Computed formation energy and maximum atomic spin moment for a set of crystals that contain iron

The following table contains calculated formation energy and maximum atomic spin moment for 10 crystals that contain iron. All calculations used PBE and were run in Quantum ESPRESSO.

```
crystal,formation energy (eV/atom),max. spin moment of an atom (μB)
MgFeB4 (P6/mmm),-0.1040,2.15
AlGa2Fe9 (I4/mmm),-0.1201,2.49
Fe2Si (P-3m1),-0.3604,2.62
Fe2Ni (Cmcm),-0.0053,2.63
Mn2Fe2Ni3Pd (Pmmm),-0.0281,3.39
Fe2NiO3 (I4/mmm),-0.7134,3.39
FeNiSi2O6 (R-3),-1.6270,3.55
CdFe4GeO8 (F-43m),-1.1917,3.61
GaFeO3 (R-3),-1.4821,3.67
LiTl2FeF6 (P-3m1),-2.1970,3.89
```

There is a general tendency for the maximum atomic spin moment to decrease as the formation energy increases. Mn2Fe2Ni3Pd and Fe2Si provide a counterexample. The formation energy of Mn2Fe2Ni3Pd is higher (-0.0281 eV/atom against -0.3604 eV/atom), but the maximum atomic spin moment of Mn2Fe2Ni3Pd is larger (3.39 μB against 2.62 μB). The mean formation energy is -1.2535 eV/atom for the 4 crystals that contain oxygen and -0.4692 eV/atom for those that do not.